For 19 crystals of space group P6_3/mmc that contain oxygen I calculated the band gaps with HSEsol, using VASP, and the following table sets out the results. The geometries used here come from an earlier relaxation with PBEsol, which is a different method. Unlike the other values, the mean atomic mass follows from the chemical formula and not from the calculations.

```
crystal	band gap (eV)	mean atomic mass (u)
ScInO3	3.836	42
BaSrMn2O6	2.404	43
Ba3CaNb2O9	4.719	52
ScAgO2	3.642	46
Ba3Nb2PbO9	3.720	63
GaAgO2	2.057	52
CuScO2	3.740	35
TiO2	4.845	27
LiO	4.345	11
GaCuO2	2.452	41
Ba3SrNb2O9	4.989	55
LiNbO2	2.394	33
AlCuO2	3.505	31
Sc2SO2	3.176	31
AlAgO2	2.941	42
YAgO2	3.939	57
GeO2	4.887	35
AlInO3	3.918	38
InAgO2	1.608	64
```

Knowing the band gap of a crystal in this table tells us little about its mean atomic mass. Of the crystals in the table, 5 contain silver. Their mean band gap is 2.837 eV, against 3.781 eV for the remaining ones. The band gap drops steadily along AlAgO2 2.941 eV, GaAgO2 2.057 eV, InAgO2 1.608 eV, as the changing element moves down its group.